Effective hole mass and band gap of crystals that contain aluminium

This file holds effective hole mass and band gap for 9 crystals that contain aluminium. The values come from MS2 calculations run in VASP. The crystal structures were relaxed with r2SCAN before these calculations. The column for mean atomic mass is taken from the formula. No calculation was needed for it.

```
crystal              mean atomic mass (u)  hole mass (mₑ)  band gap (eV)
La2YAlO6 (R-3)                         49           1.473          4.674
Al3Ga3Sb4As2 (Cm)                      77           0.183          0.716
ScAlO3 (R3c)                           24           1.089          5.187
Al4Sb2AsP (Cm)                         57           0.259          0.991
AlGa2In2P5 (R3m)                       55           0.267          1.339
AlGa2In2P5 (C2)                        55           0.259          1.774
AlAgSnTe4 (I-4)                       109           0.259          0.890
AlGa2In2P5 (C222)                      55           0.260          1.768
MgAl2Ga2CdO8 (Imm2)                    33           2.211          3.054
```

Among these crystals, the effective hole mass of MgAl2Ga2CdO8 is largest, at 2.211 mₑ. The effective hole mass of Al3Ga3Sb4As2 is smallest, at 0.183 mₑ. Crystals with a larger effective hole mass mostly have a lower mean atomic mass. There are exceptions. La2YAlO6 is an exception. Its effective hole mass is larger than that of ScAlO3 (1.473 mₑ against 1.089 mₑ). Yet its mean atomic mass is higher: 49 u against 24 u. Compare AlAgSnTe4 (effective hole mass 0.259 mₑ, mean atomic mass 109 u) with AlGa2In2P5 (C222) (effective hole mass 0.260 mₑ, mean atomic mass 55 u). The effective hole mass is close, the mean atomic mass is clearly different. The 3 crystals that contain oxygen have a mean effective hole mass of 1.591 mₑ. The others have a mean of 0.248 mₑ.